This section treats 11 crystals that contain oxygen. The table gives their formation energy, effective electron mass and volume per atom, each computed with PBE in VASP.

| crystal | formation energy (eV/atom) | electron mass (mₑ) | volume per atom (Å³) |
|---|---|---|---|
| Sc2TaNbO8 (P1) | -3.075 | 1.66 | 11.3 |
| Zr2TiSi3O12 (P2) | -2.988 | 2.16 | 16.5 |
| HfSi2SnO8 (P2_1) | -2.563 | 0.96 | 20.3 |
| Ba2TiPbO6 (Fm-3m) | -2.379 | 0.36 | 14.6 |
| NaNbWO6 (R3) | -2.376 | 0.98 | 13.2 |
| Nb4AgBiO12 (P-1) | -2.268 | 3.59 | 18.0 |
| Li4AlGa3O8 (C2) | -2.205 | 0.43 | 11.4 |
| Si3CO8 (P3m1) | -2.188 | 0.60 | 15.4 |
| Si2Sb3AsO14 (P3) | -1.497 | 0.47 | 14.8 |
| Zn2SnO3 (P6_3mc) | -1.219 | 0.45 | 14.6 |
| Bi2Sb2PClO4 (Cm) | -0.930 | 0.45 | 18.9 |

Across the table, the volume per atom and the effective electron mass vary without a recognizable pattern.